This table gives calculated values, not measured ones: the density and effective electron mass of 14 crystals of three elements, obtained with rSCAN in VASP.

| crystal | structure | density (g/cm³) | electron mass (mₑ) |
|---|---|---|---|
| AlPO4 | P3_221 | 2.62 | 0.5 |
| LiGaSe2 | I-42d | 4.18 | 0.3 |
| CsTlCl3 | Fm-3m | 4.25 | 0.3 |
| VAlO4 | Cmmm | 4.27 | 0.9 |
| Si3Ge5Sn2 | I-4m2 | 4.71 | 0.1 |
| SrGa2Se4 | Cccm | 4.74 | 0.4 |
| VGaO4 | Cmmm | 5.20 | 0.8 |
| CdPbS2 | P3m1 | 5.33 | 0.4 |
| AlIn3O4 | Amm2 | 5.40 | 0.2 |
| AlInO3 | C2/m | 5.82 | 0.3 |
| LaInO3 | P3m1 | 6.92 | 0.3 |
| TiRuTe | half-Heusler | 8.08 | 0.6 |
| VIrSi | half-Heusler | 9.65 | 0.4 |
| HfNF | half-Heusler | 10.52 | 1.2 |

The highest density belongs to HfNF (10.52 g/cm³), the lowest to AlPO4 (2.62 g/cm³). The density does not follow the effective electron mass in any clear way here.